Calculated volume per atom and band gap of crystals that contain barium

Listed here are the volume per atom and band gap of 7 crystals that contain barium, each value calculated with r2SCAN in VASP.

| crystal | volume per atom (Å³) | band gap (eV) |
|---|---|---|
| Ba3Zr2HfO9 (P4/mmm) | 14.73 | 3.779 |
| Ba2TaSbO6 (Fm-3m) | 15.42 | 2.021 |
| BaCdPF (P4/nmm) | 22.50 | 1.450 |
| BaTiTe3 (P6_3/mmc) | 32.60 | 0.000 |
| Ba2TeSe (P4/mmm) | 40.52 | 2.120 |
| Ba3NaP (P6_3/mmc) | 54.95 | 0.000 |
| KBaI3 (P4/mbm) | 54.97 | 3.905 |

There is no clear tendency linking the band gap with the volume per atom among these crystals.